Calculated electron affinity and layer spacing of sheets that contain iodine

Using PBE+D3(BJ) as implemented in Quantum ESPRESSO 7.5, the electron affinity and layer spacing were computed for 8 sheets that contain iodine. The table summarizes these values.

```
crystal                         form  electron affinity (eV)  layer spacing (Å)
MgI2                        2 layers                    2.74             6.8504
CuI               parallel, I over I                    2.84             7.7293
PbI2     parallel, I over a deeper I                    3.77             7.0383
BiSbI6                      2 layers                    3.92             6.8816
AgI                         3 layers                    3.95             6.3637
CdI2                        4 layers                    3.99             6.8588
HgI2                        2 layers                    4.56             6.2579
BiIO                        3 layers                    4.72             9.1363
```

The electron affinity does not follow the layer spacing in any evident way here. A similar layer spacing does not guarantee a similar electron affinity. For MgI2 the two values are 6.8504 Å and 2.74 eV, and for CdI2 they are 6.8588 Å and 3.99 eV. Among the crystals in the table, BiIO has the largest electron affinity, at 4.72 eV, and MgI2 the smallest, at 2.74 eV.